We calculated the formation energy, shear modulus, elastic constant C13 and elastic constant C11 of 7 crystals that contain tantalum with MACE-MPA-0 in MACE 0.3.16. The results are collected in the table.

```
crystal     structure  formation energy (eV/atom)  shear modulus (GPa)  C13 (GPa)  C11 (GPa)
TaNb2C3         P-3m1                      −0.580               190.75      245.4        592
HfTa8AlC6       P-6m2                      −0.580                94.28      172.9        448
TaV2N3          P-6m2                      −0.963                98.52      147.8        429
HfTa3Al2C2       P3m1                      −0.599               109.82      113.0        345
Ta2Al3Co         R-3m                      −0.414               102.92      109.9        310
ZrTaSiC           R3m                      −0.566                49.16      102.0        262
Ta3SnSe6     P6_3/mcm                      −0.729                31.58       32.1        123
```

Of the crystals listed, TaNb2C3 has the highest shear modulus (190.75 GPa) and Ta3SnSe6 the lowest (31.58 GPa). Crystals with a higher elastic constant C11 mostly have a higher shear modulus as well. HfTa8AlC6 and HfTa3Al2C2 run against this tendency. The elastic constant C11 is 448 GPa for HfTa8AlC6 and 345 GPa for HfTa3Al2C2, but the shear modulus of HfTa8AlC6, 94.28 GPa, is lower than that of HfTa3Al2C2, 109.82 GPa.